## Calculated minimum direct gaps of crystals of space group Pm

Calculations with HSE06, carried out in VASP 6.6.1, gave the minimum direct gaps of 9 crystals of space group Pm shown in the table. Prior to these calculations, the structures were relaxed with PBEsol. The mean atomic mass in the table was obtained from the chemical formula and was not a result of the calculations.

| crystal | minimum direct gap (eV) | mean atomic mass (u) |
|---|---|---|
| Y3Sc2B3N8 | 1.710 | 31 |
| Na2TeH2O | 2.533 | 32 |
| Y2Al3Ga3N8 | 3.728 | 36 |
| Si3Ge | 1.225 | 39 |
| ScGa2InN4 | 2.513 | 44 |
| TiWO5 | 2.473 | 45 |
| ZrHf2GeO8 | 4.759 | 54 |
| WSnO5 | 1.973 | 55 |
| Si3Pb3N8 | 1.345 | 58 |

The data gave no indication that the mean atomic mass and the minimum direct gap were related. A similar mean atomic mass did not imply a similar minimum direct gap: ZrHf2GeO8 (54 u) and WSnO5 (55 u) had values of minimum direct gap of 4.759 eV and 1.973 eV, respectively.